### Crystals with the rock-salt structure: calculated Fermi velocity, density, density of states near the Fermi level and lattice parameter a

This table gives the Fermi velocity, density, density of states near the Fermi level and lattice parameter a for 6 crystals with the rock-salt structure. The values come from calculations with WC, done in SIESTA.

```json
[
  {"crystal": "TiP", "mean Fermi velocity (×10⁵ m/s)": 5.3, "density (g/cm³)": 4.340, "DOS within 0.2 eV of the Fermi level (states/eV per atom)": 0.635, "a (Å)": 4.9415},
  {"crystal": "GaP", "mean Fermi velocity (×10⁵ m/s)": 8.4, "density (g/cm³)": 4.980, "DOS within 0.2 eV of the Fermi level (states/eV per atom)": 0.534, "a (Å)": 5.1210},
  {"crystal": "MoP", "mean Fermi velocity (×10⁵ m/s)": 3.8, "density (g/cm³)": 7.050, "DOS within 0.2 eV of the Fermi level (states/eV per atom)": 1.219, "a (Å)": 4.9267},
  {"crystal": "HfN", "mean Fermi velocity (×10⁵ m/s)": 11.1, "density (g/cm³)": 13.954, "DOS within 0.2 eV of the Fermi level (states/eV per atom)": 0.298, "a (Å)": 4.5049},
  {"crystal": "RbO", "mean Fermi velocity (×10⁵ m/s)": 1.4, "density (g/cm³)": 3.852, "DOS within 0.2 eV of the Fermi level (states/eV per atom)": 3.394, "a (Å)": 5.5930},
  {"crystal": "ZnSe", "mean Fermi velocity (×10⁵ m/s)": 4.4, "density (g/cm³)": 6.352, "DOS within 0.2 eV of the Fermi level (states/eV per atom)": 0.310, "a (Å)": 5.3245}
]
```

At the top of the range in lattice parameter a stands RbO, with 5.5930 Å. At the bottom stands HfN, with 4.5049 Å. Most crystals with a larger lattice parameter a have a lower density. The rule is not strict. Compare ZnSe with TiP. The lattice parameter a is larger for ZnSe (5.3245 Å) than for TiP (4.9415 Å). Still, the density of ZnSe is higher, at 6.352 g/cm³ against 4.340 g/cm³.